Volume per atom, bulk modulus and Young's modulus of crystals of space group C2/m

Below are the volume per atom, bulk modulus and Young's modulus of 16 crystals of space group C2/m. They come from PET-OMat-S calculations in UPET 0.3.1.

```
crystal       volume per atom (Å³)  bulk modulus (GPa)  Young's modulus (GPa)
Al2PtRh                       14.7               160.8                  146.8
Al3Cu                         15.0                94.9                   81.4
Ca2HfPtO6                     12.3               140.1                  171.8
Fe3NiPt2                      13.2               177.9                  196.0
LiMgAgTe2                     29.5                29.1                   30.1
Ta2O5                         18.6                79.8                   68.8
AgMo7                         16.0               224.8                  226.1
MnFeB8                         7.3               265.1                  511.7
NbV2FeO8                      11.0               201.8                  237.4
Pb7Te2S5                      29.4                45.2                   59.4
Zr4TiN5                       11.7               232.6                  329.7
ZrTi2Mo2N5                    10.4               263.3                  245.0
Al5Cu3Ag2                     15.5                95.5                  103.1
ZrVC2                         11.0               234.7                  357.5
Hf2VC3                        11.4               244.3                  412.7
Mg2TiMnPt2O8                  12.6               116.3                  105.1
```

For volume per atom, LiMgAgTe2 stands at the top with 29.5 Å³. MnFeB8 stands at the bottom with 7.3 Å³. Young's modulus and volume per atom mostly run in opposite directions. A higher Young's modulus usually comes with a smaller volume per atom.

Compare AgMo7 with Mg2TiMnPt2O8. The Young's modulus of AgMo7 is higher, at 226.1 GPa against 105.1 GPa. But its volume per atom is larger, at 16.0 Å³ against 12.6 Å³. On average, the volume per atom is 20.3 Å³ for the 3 crystals that contain silver. For the rest, it is 13.7 Å³.

These calculations do not show whether all of these crystals can be made. Some exist only on paper.